Calculations with PBEsol, run in FLEUR MaX-R8.1, supplied the band gaps of the 8 crystals that contain indium collected in the table below. The structures themselves were not optimized in this step but had already been relaxed with PBE. The mean atomic mass does not come from the calculations at all but simply from the composition in the formula.

```
crystal	mean atomic mass (u)	band gap (eV)
AlGa2In3As4P2 (C222)	72.7	0.20
GaInBi2O6 (P-6m2)	69.8	1.29
LiInTl2F6 (Fm-3m)	64.5	3.97
In3Ni8Bi (P-6m2)	85.2	0.00
In4SbAs3 (P3m1)	100.7	0.00
GaInSbAs (Pmm2)	95.3	0.00
AlInCu2O4 (P-3m1)	41.6	0.54
In2S3 (R-3c)	65.2	0.19
```

LiInTl2F6 and In2S3 are almost identical in mean atomic mass, at 64.5 u and 65.2 u, yet their band gap differs clearly: 3.97 eV against 0.19 eV. There is a general trend linking the two properties. Crystals whose mean atomic mass is higher mostly have a band gap that is smaller. The trend does not always hold. AlGa2In3As4P2 has a higher mean atomic mass than In2S3 (72.7 u against 65.2 u), yet its band gap is larger: 0.20 eV compared with 0.19 eV.